### Calculated minimum direct gaps for crystals that contain oxygen

The minimum direct gaps of 9 crystals that contain oxygen were computed in the unnamed code at the HSE06 level and are listed here. Structures come from a prior relaxation with LDA. The mean atomic mass is not a calculated result but follows from the formula.

```
crystal            mean atomic mass (u)  minimum direct gap (eV)
SiCO4 (P-6m2)                      17.3                     7.41
LiAlO2 (P6_3/mmc)                  16.5                     5.73
MgO (wurtzite)                     20.2                     5.28
Li2O (Pn-3m)                       10.0                     4.93
TiO2 (C2/m)                        26.6                     4.71
CeO2 (fluorite)                    57.4                     3.86
Y2Pt2O7 (Fd-3m)                    61.8                     3.79
CeO2 (I4_1/amd)                    57.4                     3.56
TiO2 (rutile)                      26.6                     3.46
```

As the minimum direct gap increases, the mean atomic mass mostly decreases. Compare SiCO4 with Li2O: the minimum direct gap is 7.41 eV against 4.93 eV, while the mean atomic mass is 17.3 u against 10.0 u, so SiCO4 has the higher mean atomic mass despite the larger minimum direct gap. At 7.41 eV, the minimum direct gap of SiCO4 is the largest in the set, and at 3.46 eV, that of TiO2 (rutile) is the smallest.